# Computed maximum gap near the Fermi level, distance to the site's neighbours and change in volume per atom of point defects in crystals that contain aluminium

Here I collect 17 point defects in crystals that contain aluminium and give their maximum gap near the Fermi level, distance to the site's neighbours and change in volume per atom, each calculated with PBE using VASP 6.6.1.

```
crystal     crystal structure                                                             defect  max. gap near the Fermi level (eV)  mean distance to neighbours (Å)  change in volume (%)
Al2Ga3InN6               P3m1                                         Se-doped, cell of 36 atoms                                 0.3                            2.481                  4.13
Al3GaSb2P2              P-4m2                                          C-doped, cell of 32 atoms                                 0.4                            2.040                 −3.51
AlCo2O4                  Imma                                         Zn-doped, cell of 28 atoms                                 0.4                            1.967                  0.37
AlGa2P3                  C2/m                                                            8.33% C                                 0.5                            2.006                 −4.55
AlGaInN3                   Cm                                         Pb-doped, cell of 36 atoms                                 0.7                            2.299                  1.36
AlGa3P4                 P-43m                                                           16.7% Hg                                 1.1                            2.506                  2.69
NbAlO4                   Cmmm  Ti-doped, +2% biaxial strain in the (001) plane, cell of 24 atoms                                 1.5                            1.988                 −0.83
KAlTeSe                  Fmmm                                         Pb-doped, cell of 32 atoms                                 1.5                            2.931                  2.63
MgAlInO4                  R3m                                         Zn-doped, cell of 28 atoms                                 2.2                            1.998                  0.24
AlGa2N3                    R3                                         Ge-doped, cell of 48 atoms                                 2.3                            1.934                  0.86
AlAuC2N4                 C2/m                                                              25% B                                 2.3                            1.341                 −2.43
Al2GaN3                P6_3mc                                                            4.17% O                                 2.3                            1.998                  0.81
ScAlN2                   P3m1                                                           16.7% Cd                                 2.4                            2.297                  3.04
AlInO3                    R32                                         Sc-doped, cell of 40 atoms                                 2.6                            2.144                 −0.67
AlN               zinc blende                                                            3.7% Zn                                 3.0                            2.024                  0.61
Al3GaO6                   R-3                                         Ge-doped, cell of 40 atoms                                 3.0                            2.090                  1.34
TaAlO4                   Pbcn                                                           6.25% Cl                                 3.2                            2.393                  4.55
```

The largest maximum gap near the Fermi level in the table belongs to TaAlO4 with 6.25% Cl, at 3.2 eV, and the smallest to Se-doped Al2Ga3InN6, at 0.3 eV. If I sort the crystals by maximum gap near the Fermi level, the changes in volume per atom show no clear pattern along the list. If I take the 3 crystals that contain phosphorus, their maximum gaps near the Fermi level average 0.7 eV. For the rest of the table the average is 2.0 eV.